For 12 films with (11-20) faces I give here the band gap, electron affinity and ionisation energy. The values come from my own calculations with r2SCAN+D3(BJ), run in VASP 6.6.1. Before these calculations I relaxed the crystal structures with a different method, PBEsol.

\begin{tabular}{lrrrrr}
\hline
crystal & crystal structure & film & band gap (eV) & electron affinity (eV) & ionisation energy (eV) \\
\hline
Al3As2P(11-20) & P3m1 & 5.9 Å & 0.54 & 5.105 & 5.6 \\
CdO(11-20) & wurtzite & 7.3 Å & 1.01 & 5.096 & 6.1 \\
In3As2N(11-20) & P3m1 & 8.1 Å & 0.75 & 4.487 & 5.2 \\
Al3GaSb4(11-20) & R3m & 10.9 Å & 0.70 & 4.271 & 5.0 \\
Cd2PCl(11-20) & – & 9 Å, P at the surface & 1.23 & 4.270 & 5.5 \\
Cd4AsPCl2(11-20) & – & 9 Å, As at the surface & 1.18 & 4.203 & 5.4 \\
MgSnN2(11-20) & R3m & 3.4 Å & 1.46 & 4.107 & 5.6 \\
GaInSb2(11-20) & P3m1 & 8.9 Å & 1.13 & 3.825 & 5.0 \\
Ga3In2As5(11-20) & R3m & 4.1 Å & 1.81 & 3.600 & 5.4 \\
Zn2TeS(11-20) & P3m1 & 8.1 Å & 2.48 & 3.233 & 5.7 \\
ZnTe(11-20) & wurtzite & 8.5 Å & 2.62 & 2.974 & 5.6 \\
Na2Li2TeSe(11-20) & R3m & 4.7 Å & 2.89 & 1.659 & 4.6 \\
\hline
\end{tabular}

I see a general tendency for the electron affinity to be smaller in crystals whose band gap is larger. Compare CdO(11-20) and Al3GaSb4(11-20). Although the band gap of CdO(11-20) (1.01 eV) is larger than that of Al3GaSb4(11-20) (0.70 eV), the electron affinity of CdO(11-20) (5.096 eV) is larger than that of Al3GaSb4(11-20) (4.271 eV). Another case that does not fit is Cd2PCl(11-20) compared with GaInSb2(11-20). With 1.23 eV against 1.13 eV, Cd2PCl(11-20) has the larger band gap, and still its electron affinity of 4.270 eV is larger than the 3.825 eV I obtain for GaInSb2(11-20). Among the crystals that contain tellurium, 3 in all, the electron affinity averages 2.622 eV. The remaining crystals average 4.329 eV. The electron affinity ranges from 1.659 eV for Na2Li2TeSe(11-20) to 5.105 eV for Al3As2P(11-20).